### Results for arsenic-doped crystals that contain silicon: substitution energy and density of states near the Fermi level

Below are substitution energy and density of states near the Fermi level for 10 arsenic-doped crystals that contain silicon. These are calculated values, obtained with PBEsol in VASP.

```
crystal,crystal structure,defect,substitution energy (eV),DOS within 0.4 eV of the Fermi level (states/eV per atom)
Zr3Ti3SiGe2,P-62m,"As-doped, cell of 54 atoms",-0.9,0.715
CaSi2,R-3m,"As-doped, cell of 24 atoms",0.2,0.226
PdPt3Si3Ge,Pm,"As-doped, cell of 32 atoms",1.0,0.275
Ni3IrSi4,Pm,"As-doped, cell of 32 atoms",0.8,0.302
PdPtSi2,P2_1/m,"As-doped, −3% biaxial strain in the (010) plane, cell of 32 atoms",1.0,0.249
ZrTiSi4,Amm2,"As-doped, cell of 30 atoms",0.4,0.320
Si3C,Pm,"As-doped, cell of 24 atoms",1.3,0.175
CoNiSi4,R-3m,"As-doped, cell of 24 atoms",1.0,0.207
NiSi2,Immm,"As-doped, +2% biaxial strain in the (110) plane, cell of 24 atoms",0.7,0.293
NbPt2Si3,Pmc2_1,"As-doped, cell of 24 atoms",0.6,0.286
```

The substitution energy and the density of states near the Fermi level tend to move in opposite directions in this table. The tendency does not hold for As-doped Ni3IrSi4 and As-doped CaSi2. Here As-doped Ni3IrSi4 has the higher substitution energy, 0.8 eV against 0.2 eV, but a higher density of states near the Fermi level, 0.302 states/eV per atom against 0.226 states/eV per atom. For As-doped Si3C the substitution energy is 1.3 eV, the highest value here. For As-doped Zr3Ti3SiGe2 it is -0.9 eV, the lowest value. Defect energies are given for neutral defects. Atoms are exchanged with the pure elements.